Computed density and lattice parameter a for crystals of space group R-3m that contain sulfur

We calculated the density and lattice parameter a of 10 crystals of space group R-3m that contain sulfur using WC as implemented in GPAW. The table below collects the values. Unlike the other columns, the mean atomic mass required no calculation beyond the formula.

```
crystal  density (g/cm³)  a (Å)  mean atomic mass (u)
MgS2                 2.4  3.936                    29
MgCdS2               4.5  3.752                    50
KLuS2                4.8  3.911                    70
RbBiS2               5.3  4.120                    90
CdSnS2               5.6  3.971                    74
PbSnS2               6.6  4.112                    98
Ni2SeS               6.9  3.408                    57
CdPbS2               7.1  3.995                    96
LuAgS2               7.3  3.894                    87
TlBiS2               7.6  4.086                   119
```

The lattice parameter a and the mean atomic mass tended to go up together in this table. The tendency did not hold for MgS2 and Ni2SeS. Although MgS2 had the larger lattice parameter a, 3.936 Å against 3.408 Å, its mean atomic mass was lower (29 u against 57 u).

RbBiS2 and TlBiS2 likewise went against the trend. With 4.120 Å, RbBiS2 had a larger lattice parameter a than TlBiS2 with 4.086 Å, while the mean atomic mass of RbBiS2, 90 u, was lower than that of TlBiS2, 119 u. Among these crystals, RbBiS2 had the largest lattice parameter a, at 4.120 Å, and Ni2SeS the smallest, at 3.408 Å.